**Fermi velocity, volume per atom and density of crystals of space group P-4m2**

Shown below are 6 crystals of space group P-4m2 with their Fermi velocity, volume per atom and density. All values were calculated with r2SCAN+rVV10 using VASP.

| crystal | mean Fermi velocity (×10⁵ m/s) | volume per atom (Å³) | density (g/cm³) |
|---|---|---|---|
| HfTaC2 | 6.421 | 14.75 | 10.80 |
| GeSnPb2 | 6.731 | 34.89 | 7.21 |
| FeCoSe2 | 3.833 | 17.84 | 6.35 |
| Cu2NF | 3.633 | 11.45 | 5.81 |
| ZnFeSe2 | 2.349 | 22.19 | 5.22 |
| ZrSiGe2 | 3.336 | 24.95 | 4.40 |

There is a tendency for a higher Fermi velocity to go with a higher density. GeSnPb2 and HfTaC2 go against this tendency. The Fermi velocity of GeSnPb2 is higher (6.731 ×10⁵ m/s against 6.421 ×10⁵ m/s), while its density is lower: 7.21 g/cm³ against 10.80 g/cm³. Among these crystals, the density is highest for HfTaC2 and lowest for ZrSiGe2, at 10.80 g/cm³ and 4.40 g/cm³ respectively.